Computed formation energies for crystals of space group P3m1

The table lists the formation energies of 16 crystals of space group P3m1, calculated with PBE in GPAW 26.7.0. No calculation is needed for the mean atomic mass, which follows from the formula.

```
crystal     mean atomic mass (u)  formation energy (eV/atom)
VSiSnC                     52.44                      0.6998
GeSnC2                     53.84                      0.6334
SiGe2C                     46.34                      0.5359
CoSnN2                     51.41                      0.4637
Si5Ge3SnC3                 42.75                      0.3996
Si2Sn3Pb3                 129.24                      0.2694
ZrSi3Ge4                   58.25                      0.1531
YZr2Ti                     79.81                      0.1304
SrZnAlSi2                  47.23                     −0.1935
TiNbB                      50.53                     −0.2522
YGaSb2                    100.54                     −0.2910
Sc3ZrGaIn                  68.44                     −0.3940
Al2CS                      24.51                     −0.4679
Zn3HgSe2S2                 77.35                     −0.5876
CaMgZnO3                   29.63                     −2.1880
La5YO9                     61.83                     −3.3913
```

The formation energy does not follow the mean atomic mass in any clear way here.